### Results for sheets that contain selenium: band gap, electron affinity and mean nearest-neighbour distance

The following table holds the band gap, electron affinity and mean nearest-neighbour distance of 15 sheets that contain selenium. Each value was obtained from an LDA calculation in CP2K.

| crystal | form | band gap (eV) | electron affinity (eV) | mean nearest-neighbour distance (Å) |
|---|---|---|---|---|
| Al3Se2S | single layer | 1.98 | 4.0 | 2.36 |
| Al2GaSe2S | single layer | 2.11 | 3.9 | 2.36 |
| Zr2Se3S | 2 layers | 0.24 | 5.5 | 2.59 |
| Sn2SeS | single layer | 0.93 | 3.6 | 2.60 |
| GeSn3Se8 | single layer | 0.40 | 5.6 | 2.61 |
| Mo2Te3Se | 2 layers | 0.75 | 3.9 | 2.61 |
| InSe | parallel, Se over a hollow | 1.00 | 4.7 | 2.63 |
| ZrSe2 | 2 layers | 0.19 | 5.4 | 2.66 |
| BiSbSeS2 | single layer | 0.56 | 5.2 | 2.73 |
| Bi2Sb4Te3Se6 | 2 layers | 0.42 | 4.9 | 2.86 |
| Bi4Se5S | 2 layers | 0.44 | 5.2 | 2.86 |
| InSbTe2Se | single layer | 0.48 | 5.0 | 2.87 |
| Bi2Se3 | turned 180°, Se over Bi | 0.48 | 5.2 | 2.88 |
| Bi3SbTe4Se2 | single layer | 0.75 | 4.8 | 2.92 |
| Bi2Te2Se | 3 layers | 0.38 | 4.9 | 3.03 |

Among these crystals, GeSn3Se8 reaches the largest electron affinity. The crystal with the smallest electron affinity is Sn2SeS. Where the electron affinity is larger, the band gap is usually smaller. One exception is BiSbSeS2. Its electron affinity of 5.2 eV exceeds the 4.9 eV of Bi2Sb4Te3Se6, but its band gap (0.56 eV) is larger than that of Bi2Sb4Te3Se6 (0.42 eV).